The table below gives band gap and effective electron mass for 9 crystals that contain tin, all calculated with LDA (VWN) using FLEUR. Structure relaxation was done earlier with PBE, and I kept those structures here.

```json
[
  {"crystal": "Li2SnF6", "structure": "P-31m", "band gap (eV)": 4.8, "electron mass (mₑ)": 0.8},
  {"crystal": "Ca2ZrSnO6", "structure": "P4/mmm", "band gap (eV)": 2.5, "electron mass (mₑ)": 0.3},
  {"crystal": "Ca4SnPbO8", "structure": "P2/m", "band gap (eV)": 1.8, "electron mass (mₑ)": 0.4},
  {"crystal": "SrSnSe2", "structure": "R-3m", "band gap (eV)": 1.0, "electron mass (mₑ)": 0.2},
  {"crystal": "Cd3SnSe2S2", "structure": "P3m1", "band gap (eV)": 0.7, "electron mass (mₑ)": 0.2},
  {"crystal": "CsSnBr3", "structure": "cubic perovskite", "band gap (eV)": 0.6, "electron mass (mₑ)": 0.1},
  {"crystal": "Mg2ZrSnO6", "structure": "P4/mmm", "band gap (eV)": 0.6, "electron mass (mₑ)": 0.2},
  {"crystal": "ZrSn3S8", "structure": "R-3m", "band gap (eV)": 0.5, "electron mass (mₑ)": 0.5},
  {"crystal": "Zn5SnS6", "structure": "P3m1", "band gap (eV)": 0.4, "electron mass (mₑ)": 0.9}
]
```

Effective electron mass ranges from 0.1 mₑ for CsSnBr3 up to 0.9 mₑ for Zn5SnS6. Between effective electron mass and band gap there is no clear pattern in this table. I can't tell from these calculations whether all of the crystals can be made. Some of them have so far only been described on paper.